# Films that contain lithium: ionisation energy and band gap

For each of 6 films that contain lithium, the table shows the ionisation energy and band gap. These figures were computed with PW91, using SIESTA 5.4.2. The crystal structures were relaxed beforehand with PBEsol.

| crystal | crystal structure | film | ionisation energy (eV) | band gap (eV) |
|---|---|---|---|---|
| Li2NbSbO6(010) | Amm2 | 13.3 Å | 7.58 | 1.537 |
| LiAlO2(001) | P4_12_12 | 6.3 Å | 6.44 | 3.930 |
| Li3PS4(100) | I-42m | 5.5 Å | 5.45 | 2.728 |
| LiAsSe2(010) | Cc | 5.4 Å | 5.27 | 0.998 |
| Li2LuBiS4(010) | C2/m | 9.6 Å | 4.81 | 1.139 |
| Li2MnO2(0001) | P-3m1 | 10.5 Å | 1.68 | 0.992 |

Li2NbSbO6(010) has the highest ionisation energy in the table, 7.58 eV. The lowest ionisation energy belongs to Li2MnO2(0001), at 1.68 eV. There is a broad trend in the table. A higher ionisation energy tends to go with a larger band gap, though not in every case. Li2NbSbO6(010) and LiAlO2(001) go against this. Although Li2NbSbO6(010) has the higher ionisation energy of the two (7.58 eV and 6.44 eV), its band gap of 1.537 eV is smaller than the 3.930 eV of LiAlO2(001).